# Formation energy, mean nearest-neighbour distance and density of selected crystals of space group Imm2 that contain carbon

Below, 12 crystals of space group Imm2 that contain carbon with their formation energy, mean nearest-neighbour distance and density, each value calculated at the PET-MAD-S 1.6 level in UPET 0.3.1.

| crystal | formation energy (eV/atom) | mean nearest-neighbour distance (Å) | density (g/cm³) |
|---|---|---|---|
| HfTa2Nb2C5 | -0.81 | 2.231 | 11.5 |
| Ta3VWC5 | -0.51 | 2.168 | 13.2 |
| Ta3WMoC5 | -0.38 | 2.196 | 13.6 |
| Ta3Nb2Si2C3 | -0.26 | 2.277 | 10.2 |
| Ta3Nb2Si3C2 | -0.26 | 2.332 | 9.6 |
| WMo3C4 | -0.20 | 2.192 | 10.3 |
| Si5GeC4 | -0.03 | 1.944 | 3.6 |
| Si2C | 0.06 | 1.977 | 3.0 |
| Li3SiC2 | 0.26 | 1.864 | 1.3 |
| Li3GeC2 | 0.27 | 1.880 | 2.1 |
| Si5Ge2Sn2C | 0.31 | 2.324 | 4.3 |
| Li3SnC2 | 0.43 | 1.937 | 2.7 |

Formation energy ranges from -0.81 eV/atom for HfTa2Nb2C5 to 0.43 eV/atom for Li3SnC2. Formation energy and density run against each other here: a higher formation energy mostly comes with a lower density. Compare Ta3WMoC5 with HfTa2Nb2C5: formation energy -0.38 eV/atom against -0.81 eV/atom, so Ta3WMoC5 has the higher formation energy. Its density, 13.6 g/cm³, is still higher than the 11.5 g/cm³ of HfTa2Nb2C5.